### Computed elastic constant C12 and maximum zone-centre phonon frequency without LO shift of selected crystals of three elements

16 crystals of three elements are listed below with their elastic constant C12 and maximum zone-centre phonon frequency without LO shift. All values were calculated with MACE-MPA-0 in MACE.

```
crystal             C12 (GPa)  max. phonon at Γ, no LO shift (cm⁻¹)
Ba3ZnO (Pm-3m)             17                                   126
In3ICl2 (P-6m2)            21                                   141
KDyTe2 (R-3m)              16                                   142
ScGe4Sn3 (Pm-3m)           28                                   175
TbInAs (P-6m2)            105                                   178
Co2NiRu (R3m)             164                                   231
Zn3SiSe (P3m1)             44                                   259
Sc2TlP3 (P-6m2)            43                                   297
Al7GaNi4 (R3m)             74                                   299
MnCuP (P-62m)              34                                   321
Ru4Si3Pb (R3)             127                                   395
CaPbO2 (P-6m2)             91                                   412
VCr3Si4 (R3)              109                                   423
Zr2Hf3O10 (I4/mmm)        270                                   692
Si7SnC8 (P3m1)            121                                   857
ZrSiO4 (F-43m)             93                                   968
```

Of all entries, ZrSiO4 shows the highest maximum zone-centre phonon frequency without LO shift (968 cm⁻¹) and Ba3ZnO the lowest maximum zone-centre phonon frequency without LO shift (126 cm⁻¹). Where the elastic constant C12 is higher, the maximum zone-centre phonon frequency without LO shift is usually higher too. Co2NiRu has a higher elastic constant C12 than CaPbO2 (164 GPa against 91 GPa). Its maximum zone-centre phonon frequency without LO shift is nevertheless lower: 231 cm⁻¹ against 412 cm⁻¹.